Crystals of space group C2/m: volume per atom and density

Using the unnamed code at the PBE+D3(BJ) level, the volume per atom and density were obtained for 11 crystals of space group C2/m. They are listed below. The mean atomic mass is fixed by the formula and is not an output of the calculations.

| crystal | mean atomic mass (u) | volume per atom (Å³) | density (g/cm³) |
|---|---|---|---|
| Pb | 207.2 | 31 | 11 |
| I | 126.9 | 40 | 5 |
| NaI4 | 106.1 | 40 | 4 |
| InSe | 96.9 | 26 | 6 |
| HgH4C4N2Cl2 | 27.0 | 13 | 3 |
| Na | 23.0 | 34 | 1 |
| CdH4C4N2Cl2 | 20.3 | 13 | 3 |
| Mg2C3 | 16.9 | 11 | 3 |
| BN | 12.4 | 9 | 2 |
| C | 12.0 | 9 | 2 |
| H3C2 | 5.4 | 9 | 1 |

Crystals with a larger volume per atom mostly have a higher mean atomic mass as well. The tendency does not hold for NaI4 and Pb. Although NaI4 has the larger volume per atom of the two (40 Å³, 31 Å³), its mean atomic mass of 106.1 u is lower than the 207.2 u of Pb.